For 15 point defects in crystals that contain titanium, the outward shift of the neighbours, density of states near the Fermi level and defect formation energy given below were calculated at the r2SCAN level using VASP.

| crystal | crystal structure | defect | mean outward shift of neighbours (Å) | DOS within 0.4 eV of the Fermi level (states/eV per atom) | defect formation energy (eV) |
|---|---|---|---|---|---|
| HfTi2NbSi8 | Pm | Si vacancy (site 1 of 8), cell of 23 atoms | -0.071 | 0.25 | 0.32 |
| TiAl6W | C2/m | Al vacancy (next to 8 Al, 3 Ti and 1 W), cell of 23 atoms | -0.039 | 0.36 | 2.35 |
| Ti2Ag2SiGe | Pmn2_1 | Ti-on-Ag antisite (next to 2 Ag, 3 Ge, 1 Si and 6 Ti), cell of 24 atoms | -0.033 | 0.67 | -1.31 |
| TiH | rock salt | H vacancy, cell of 53 atoms | -0.027 | 0.76 | 0.76 |
| TiAl2 | I4_1/amd | Ti vacancy, cell of 23 atoms | -0.020 | 0.42 | 2.28 |
| Ti3CrN4 | P4/mmm | Cr-on-Ti antisite (site 2 of 2), cell of 32 atoms | -0.017 | 0.41 | 2.41 |
| TiSi | Cmmm | Si vacancy, cell of 31 atoms | -0.009 | 0.62 | 0.88 |
| TiPt7Si8 | Pm | Ti-on-Pt antisite (site 3 of 7), cell of 32 atoms | 0.002 | 0.33 | 0.37 |
| TiW2CN2 | P-6m2 | N-on-C antisite, cell of 24 atoms | 0.006 | 0.18 | -0.28 |
| TiNb2MoN4 | P3m1 | Nb-on-Mo antisite, cell of 32 atoms | 0.007 | 0.39 | -1.81 |
| Ti3NbO8 | Pmm2 | O vacancy (site 6 of 6), cell of 23 atoms | 0.013 | 0.47 | 5.65 |
| HfTiN | Cmmm | N vacancy (next to 2 Hf and 4 Ti), cell of 23 atoms | 0.046 | 0.51 | 4.34 |
| TiPd5Si | P4/mmm | Pd-on-Si antisite, cell of 28 atoms | 0.100 | 0.32 | 2.97 |
| TiSb2 | I4/mcm | Sb-on-Ti antisite, cell of 24 atoms | 0.107 | 0.42 | 1.97 |
| TiIrSi2 | P2_1/m | Ir-on-Si antisite (6-fold site), cell of 32 atoms | 0.183 | 0.48 | 0.15 |

The largest outward shift of the neighbours in the table belongs to the Ir-on-Si antisite in TiIrSi2 (0.183 Å). The smallest belongs to the Si vacancy in HfTi2NbSi8 (-0.071 Å). Comparing outward shift of the neighbours with defect formation energy across the table reveals no clear trend. The defect energies refer to neutral defects and to atoms exchanged with the pure elements.